# Mean nearest-neighbour distance, work function and density of states near the Fermi level across films that contain vanadium

The table lists 10 films that contain vanadium with their mean nearest-neighbour distance, work function and density of states near the Fermi level. I calculated all values with PBEsol in the unnamed plane-wave code.

| crystal | crystal structure | film | mean nearest-neighbour distance (Å) | work function (eV) | DOS within 0.2 eV of the Fermi level (states/eV per atom) |
|---|---|---|---|---|---|
| VCrAs2(010) | Pmc2_1 | 12.3 Å | 2.36 | 3.449 | 0.721 |
| TiV2C2(11-20) | – | 7 Å, Ti at the surface | 1.96 | 3.666 | 0.675 |
| V2C(11-20) | CdI2 type | 5.7 Å | 1.95 | 3.705 | 1.169 |
| NbVC2(11-20) | P-6m2 | 8.8 Å | 2.03 | 3.736 | 0.648 |
| V3CoRu2(110) | – | 13 Å, Co at the surface | 2.46 | 4.350 | 1.437 |
| VMoC(100) | I-4m2 | 8.3 Å | 2.00 | 4.357 | 0.914 |
| Ti2VSi2Ge(001) | – | 9 Å, V at the surface | 2.50 | 4.430 | 0.951 |
| VReSi2Sn2(100) | – | 8 Å, Sn at the surface | 2.65 | 4.772 | 0.667 |
| VIr3(311) | Cu3Au type | 3.4 Å | 2.47 | 4.822 | 1.458 |
| VO2(101) | P4_2/mnm | 9.5 Å | 1.79 | 4.947 | 0.373 |

There is no evident trend connecting the mean nearest-neighbour distance with the work function in these data.